We ran PET-OMat-S calculations in UPET 0.3.1 on 8 point defects in crystals that contain oxygen, and the table shows the resulting defect formation energy, outward shift of the neighbours and maximum shift of a host atom.

```
crystal,crystal structure,defect,defect formation energy (eV),mean outward shift of neighbours (Å),max. shift of a host atom (Å)
Ba2TiO4,I4/mmm,"Ti vacancy, cell of 34 atoms",13.3,0.264,0.5
YClO,P4/nmm,"Y vacancy, cell of 23 atoms",13.1,0.159,0.2
MgZnO2,P3m1,"Zn vacancy (site 1 of 3), cell of 35 atoms",5.3,0.265,0.3
Mg3Zn2O5,I4/mmm,"Zn-on-Mg antisite (site 2 of 2), cell of 50 atoms",2.8,0.030,0.0
Ta2O5,Cmmm,"O vacancy (site 3 of 3), cell of 27 atoms",2.4,-0.058,0.2
ZrHfSi2O8,I-4m2,"Zr-on-Si antisite (site 2 of 2), cell of 36 atoms",1.4,0.245,0.3
GaCuO2,R-3m,"Cu vacancy, cell of 27 atoms",0.8,0.026,0.1
Ag5Pb2O6,P-31m,"Pb-on-Ag antisite (6-fold site), cell of 26 atoms",-0.1,0.275,0.4
```

There is a general tendency for the maximum shift of a host atom to be larger in crystals whose outward shift of the neighbours is larger, with some exceptions. One exception to this is the Zn-on-Mg antisite in Mg3Zn2O5, which has a larger outward shift of the neighbours than the O vacancy in Ta2O5 (0.030 Å against −0.058 Å), yet its maximum shift of a host atom of 0.0 Å is smaller than the 0.2 Å of the O vacancy in Ta2O5. The Pb-on-Ag antisite in Ag5Pb2O6 shows the largest outward shift of the neighbours in this set, 0.275 Å, and the O vacancy in Ta2O5 the smallest, −0.058 Å. All defects here are neutral, and the energies are given for atoms exchanged with the pure elements.